## Calculated effective hole mass and density of crystals that contain strontium

The calculations cover 6 crystals that contain strontium. They were run with vdW-DF-cx in SIESTA. The table collects the resulting effective hole mass and density. The mean atomic mass is not a calculated result. It follows directly from the formula.

```
crystal                hole mass (mₑ)  density (g/cm³)  mean atomic mass (u)
Sr2TaBiO6 (R-3)                  0.50            7.388                    66
BaSrHfTiO6 (Pmmm)                1.21            6.862                    55
SrIn2Se4 (Cccm)                  0.64            5.104                    90
SrO2 (I4/mmm)                    2.45            4.733                    40
SrF2 (fluorite)                  2.13            4.333                    42
SrMgGe (half-Heusler)            1.84            3.558                    62
```

The effective hole mass and the mean atomic mass tend to move in opposite directions. A larger effective hole mass mostly comes with a lower mean atomic mass. An exception appears with SrIn2Se4 and Sr2TaBiO6. Of the two, SrIn2Se4 has the larger effective hole mass: 0.64 mₑ versus 0.50 mₑ. Its mean atomic mass, however, is higher: 90 u versus 66 u. SrO2 has the largest effective hole mass here, 2.45 mₑ. Sr2TaBiO6 has the smallest, 0.50 mₑ.